Computed values for films that contain titanium: work function and mean nearest-neighbour distance

The table covers 16 films that contain titanium. Its columns give the work function and mean nearest-neighbour distance, as calculated with r2SCAN in VASP 6.6.1.

```json
[
  {"crystal": "Ti3MoN2(010)", "crystal structure": "Imm2", "film": "4.1 Å", "work function (eV)": 3.3, "mean nearest-neighbour distance (Å)": 2.01},
  {"crystal": "HfTi3N2(010)", "crystal structure": "Amm2", "film": "3.5 Å", "work function (eV)": 3.8, "mean nearest-neighbour distance (Å)": 2.05},
  {"crystal": "Ti2WMoC4(010)", "crystal structure": "C2/m", "film": "6.1 Å", "work function (eV)": 4.1, "mean nearest-neighbour distance (Å)": 2.05},
  {"crystal": "TiTaC(11-20)", "crystal structure": "P3m1", "film": "7.6 Å", "work function (eV)": 3.3, "mean nearest-neighbour distance (Å)": 2.08},
  {"crystal": "TiNbN2(001)", "crystal structure": "I4_1/amd", "film": "6.4 Å", "work function (eV)": 2.7, "mean nearest-neighbour distance (Å)": 2.08},
  {"crystal": "HfTi4N5(010)", "crystal structure": "Immm", "film": "6.4 Å", "work function (eV)": 2.6, "mean nearest-neighbour distance (Å)": 2.09},
  {"crystal": "ZrTi2CN2(110)", "crystal structure": "I4/mmm", "film": "4.4 Å", "work function (eV)": 2.6, "mean nearest-neighbour distance (Å)": 2.09},
  {"crystal": "ZrTiN2(11-20)", "crystal structure": "P-6m2", "film": "9.1 Å", "work function (eV)": 3.6, "mean nearest-neighbour distance (Å)": 2.09},
  {"crystal": "TiMoC2(11-20)", "crystal structure": "R-3m", "film": "9.1 Å", "work function (eV)": 4.0, "mean nearest-neighbour distance (Å)": 2.10},
  {"crystal": "TiNbC2(11-20)", "crystal structure": "R-3m", "film": "7.7 Å", "work function (eV)": 3.8, "mean nearest-neighbour distance (Å)": 2.12},
  {"crystal": "Hf3Ti2C5(010)", "crystal structure": "Immm", "film": "6.8 Å", "work function (eV)": 4.0, "mean nearest-neighbour distance (Å)": 2.21},
  {"crystal": "TiMoP2(010)", "crystal structure": "Imm2", "film": "4.9 Å", "work function (eV)": 4.5, "mean nearest-neighbour distance (Å)": 2.39},
  {"crystal": "HfTiS4(010)", "crystal structure": "Cmmm", "film": "4.2 Å", "work function (eV)": 6.1, "mean nearest-neighbour distance (Å)": 2.43},
  {"crystal": "TiPtGe2(010)", "crystal structure": "Pmc2_1", "film": "12.9 Å", "work function (eV)": 4.8, "mean nearest-neighbour distance (Å)": 2.53},
  {"crystal": "Ti2Ag2SiGe(100)", "crystal structure": "Pmn2_1", "film": "5.7 Å", "work function (eV)": 4.3, "mean nearest-neighbour distance (Å)": 2.54},
  {"crystal": "TiTa2Si3Ge3(001)", "crystal structure": "C2", "film": "6.7 Å", "work function (eV)": 4.3, "mean nearest-neighbour distance (Å)": 2.58}
]
```

The mean nearest-neighbour distance and the work function tend to rise together. A larger mean nearest-neighbour distance usually goes with a larger work function. HfTi4N5(010) goes against this tendency when set beside HfTi3N2(010). Its mean nearest-neighbour distance is larger (2.09 Å against 2.05 Å). Its work function is smaller (2.6 eV against 3.8 eV). The comparison of ZrTi2CN2(110) with Ti2WMoC4(010) also runs against the tendency. The mean nearest-neighbour distance of ZrTi2CN2(110) is 2.09 Å, and that of Ti2WMoC4(010) is 2.05 Å. The work function of ZrTi2CN2(110), however, is smaller, at 2.6 eV compared with 4.1 eV. Averaged over the 6 crystals that contain nitrogen, the work function is 3.1 eV. Averaged over the others, it is 4.3 eV.